Computed values for crystals of space group C2/m that contain copper: formation energy and maximum atomic spin moment

The formation energy and maximum atomic spin moment of 6 crystals of space group C2/m that contain copper are shown below. They were computed with Quantum ESPRESSO 7.5 at the PBEsol level.

```
crystal   formation energy (eV/atom)  max. spin moment of an atom (μB)
Ni2CuO3                        -0.58                              1.20
MnCuO2                         -1.21                              3.20
CoNi2Cu                         0.05                              1.75
Co2Cu                           0.11                              1.65
CoCu3                           0.13                              1.49
FeCuS2O8                       -1.26                              3.61
```

FeCuS2O8 has the largest maximum atomic spin moment in the table (3.61 μB). The smallest belongs to Ni2CuO3 (1.20 μB). Crystals with a larger maximum atomic spin moment mostly have a lower formation energy.

The tendency does not hold for Co2Cu and Ni2CuO3. The maximum atomic spin moment of Co2Cu is larger: 1.65 μB against 1.20 μB. But its formation energy is higher: 0.11 eV/atom against -0.58 eV/atom. The mean maximum atomic spin moment is 2.67 μB for the 3 crystals that contain oxygen. It is 1.63 μB for the rest.